### Films with (0001) faces: electron affinity and ionisation energy

The table below lists 17 films with (0001) faces with their electron affinity and ionisation energy, all of them calculated with PBEsol in VASP 6.6.1. Before any of this, the structures had been relaxed with a different method, PBE.

```
crystal         crystal structure                     film  electron affinity (eV)  ionisation energy (eV)
Y2O3(0001)                   R-3c                   10.1 Å                    1.14                     3.6
ScAl2N3(0001)               P-3m1                   12.7 Å                    1.44                     4.1
K3P(0001)                P6_3/mmc                   10.1 Å                    1.85                     2.1
Li3Bi(0001)              P6_3/mmc                    8.5 Å                    2.18                     3.1
Al2O3(0001)                  R-3c                    4.4 Å                    2.20                     5.6
ScInO3(0001)                  R-3                   19.4 Å                    3.38                     6.1
Sc2O3(0001)                  R-3c                    7.2 Å                    3.54                     8.3
TiGe(0001)               P6_3/mmc                    7.6 Å                    4.51                     4.7
GeSn(0001)                   R-3m         14.3 Å, H-capped                    4.55                     4.6
Rh2O3(0001)                  R-3c                    9.3 Å                    4.63                     5.0
Si3N4(0001)                P6_3/m                    4.4 Å                    4.69                     5.9
Sn3N4(0001)                P6_3/m                    3.5 Å                    4.98                     6.1
Rh2S3(0001)                  R-3c                    7.9 Å                    4.98                     5.2
SiO2(0001)                 P3_221                    7.4 Å                    4.99                     8.5
Ge5Se4O6(0001)                  –  10 Å, Se at the surface                    5.32                     5.4
SnO2(0001)                 P3_221                   10.6 Å                    5.77                     7.5
GeO2(0001)                 P3_221                    5.8 Å                    6.35                     8.2
```

There is a tendency here: where the electron affinity is larger, the ionisation energy is usually higher too. Compare Ge5Se4O6(0001) with Sc2O3(0001). The electron affinity is larger for Ge5Se4O6(0001) (5.32 eV against 3.54 eV), but the ionisation energy of Ge5Se4O6(0001) is lower (5.4 eV against 8.3 eV). Of all the crystals here, the electron affinity is largest for GeO2(0001) (6.35 eV) and smallest for Y2O3(0001) (1.14 eV).